**Calculated minimum direct gap, density and mean nearest-neighbour distance of crystals of space group Fm-3m**

The values of minimum direct gap, density and mean nearest-neighbour distance in this table are calculated, not measured. They come from r2SCAN runs in GPAW 26.7.0 for 12 crystals of space group Fm-3m. The mean atomic mass needs no calculation. The formula fixes it.

| crystal | minimum direct gap (eV) | mean atomic mass (u) | density (g/cm³) | mean nearest-neighbour distance (Å) |
|---|---|---|---|---|
| Cs2PdI6 | 0.2 | 126 | 4.91 | 3.0242 |
| Cs2ZrI6 | 2.1 | 124 | 4.49 | 3.1659 |
| KHf2BiO6 | 1.3 | 70 | 8.39 | 2.2248 |
| Sr2ZrGeO6 | 4.9 | 44 | 5.81 | 2.0949 |
| Sr2MgTeO6 | 3.6 | 42 | 5.68 | 2.0967 |
| K2InAgF6 | 2.1 | 41 | 4.02 | 2.3025 |
| SrV2O6 | 0.2 | 32 | 4.51 | 1.9586 |
| CaV2O6 | 0.2 | 26 | 3.87 | 1.9401 |
| MgV2O6 | 0.2 | 25 | 3.70 | 1.9251 |
| Na3ScF6 | 6.6 | 23 | 2.65 | 2.1982 |
| Na2LiScF6 | 7.1 | 21 | 2.83 | 2.1369 |
| Mg2FeH6 | 2.5 | 12 | 2.85 | 1.7039 |

A larger mean nearest-neighbour distance usually goes with a higher mean atomic mass here. This is a tendency, not a strict rule. Na3ScF6 has a larger mean nearest-neighbour distance than Sr2ZrGeO6, at 2.1982 Å against 2.0949 Å. Yet its mean atomic mass is lower, at 23 u against 44 u.